### Mean nearest-neighbour distance, shear modulus and longitudinal speed of sound across crystals of the Cu3Au type that contain tin

For 8 crystals of the Cu3Au type that contain tin, the table gives the mean nearest-neighbour distance, shear modulus and longitudinal speed of sound as calculated with MACE-MPA-0 in MACE.

<table>
<tr><th>crystal</th><th>mean nearest-neighbour distance (Å)</th><th>shear modulus (GPa)</th><th>longitudinal speed of sound (km/s)</th></tr>
<tr><td>Ni3Sn</td><td>2.63</td><td>81</td><td>5.4</td></tr>
<tr><td>La3Sn</td><td>3.57</td><td>23</td><td>3.2</td></tr>
<tr><td>Pt3Sn</td><td>2.87</td><td>50</td><td>3.9</td></tr>
<tr><td>SrSn3</td><td>3.45</td><td>19</td><td>3.1</td></tr>
<tr><td>CaSn3</td><td>3.38</td><td>18</td><td>3.3</td></tr>
<tr><td>NaSn3</td><td>3.35</td><td>14</td><td>3.2</td></tr>
<tr><td>LaSn3</td><td>3.39</td><td>23</td><td>3.3</td></tr>
<tr><td>YSn3</td><td>3.34</td><td>18</td><td>3.5</td></tr>
</table>

Where the longitudinal speed of sound is higher, the mean nearest-neighbour distance is usually smaller. One exception is LaSn3 compared with NaSn3: a higher longitudinal speed of sound (3.3 km/s against 3.2 km/s), but a larger mean nearest-neighbour distance (3.39 Å against 3.35 Å). At 3.57 Å, the mean nearest-neighbour distance of La3Sn is the largest in the table. At 2.63 Å, that of Ni3Sn is the smallest.